Computed values for crystals that contain zinc: mean nearest-neighbour distance, net spin moment per atom and density

With PBEsol in the unnamed code, the mean nearest-neighbour distance, net spin moment per atom and density were calculated for 9 crystals that contain zinc. The results are listed in the table.

| crystal | mean nearest-neighbour distance (Å) | net moment per atom (μB) | density (g/cm³) |
|---|---|---|---|
| Zn2CuO3 (Imm2) | 1.9441 | 0.144 | 5.784 |
| Zn7CuO8 (Amm2) | 1.9567 | 0.061 | 5.757 |
| Zn2Cu5O7 (C2/m) | 2.0743 | 0.014 | 7.156 |
| Zn3FeNi3Ge (P4mm) | 2.4793 | 0.390 | 8.621 |
| MnZnSeS (R3m) | 2.5604 | 0.000 | 5.574 |
| ZnFeSb2 (P-3m1) | 2.5738 | 0.252 | 8.000 |
| EuZn2As2 (P-3m1) | 2.6091 | 1.395 | 6.914 |
| V2Zn5In (C222) | 2.6643 | 0.606 | 7.450 |
| TiZnAu6 (P4/mmm) | 2.8182 | 0.000 | 16.212 |

A clear link between density and net spin moment per atom is not seen here.